## On the gap between filled and empty levels and defect formation energy of point defects in crystals that contain zirconium

For 13 point defects in crystals that contain zirconium, the table gives the gap between filled and empty levels and defect formation energy as calculated with PBEsol in SIESTA.

| crystal | crystal structure | defect | gap between filled and empty levels (eV) | defect formation energy (eV) |
|---|---|---|---|---|
| Li2ZrF6 | P-31m | Cu interstitial, cell of 28 atoms | 0.143 | 5.07 |
| Ba3ZrSnO7 | I4mm | O vacancy (next to 1 Sn), cell of 23 atoms | 1.099 | 4.63 |
| ZrHfSi2O8 | I-4m2 | Si vacancy (site 2 of 2), cell of 35 atoms | 0.000 | 14.77 |
| ZrO2 | P2_1/c | Li interstitial, cell of 25 atoms | 0.000 | 0.70 |
| ZrSn2S6 | – | Sn vacancy, sheet, cell of 26 atoms | 0.694 | 3.00 |
| ZrTlCuN2 | P-4m2 | Cu vacancy, cell of 39 atoms | 0.000 | 0.01 |
| Zr2SiGeO8 | I-4 | Zr vacancy (site 2 of 2), cell of 23 atoms | 0.000 | 17.11 |
| ZrHfSO3 | Pmm2 | Hf-on-Zr antisite, cell of 24 atoms | 1.901 | −0.10 |
| ZrHfO4 | Pmmn | Zr-on-Hf antisite, cell of 48 atoms | 4.083 | 0.22 |
| ZrTiO4 | I4_1/a | H interstitial, cell of 25 atoms | 0.000 | 1.52 |
| Zr2HfSiO8 | I-4 | Zr vacancy (4-fold site), cell of 23 atoms | 0.062 | 16.45 |
| ZrSiO4 | F-43m | O vacancy, cell of 23 atoms | 3.332 | 5.90 |
| Zr3HfO8 | I-42m | Zr interstitial, cell of 25 atoms | 0.670 | 2.47 |

Between gap between filled and empty levels and defect formation energy, the values in the table reveal no clear connection. Each defect is neutral, and its energy is stated for exchange of atoms with the pure elements.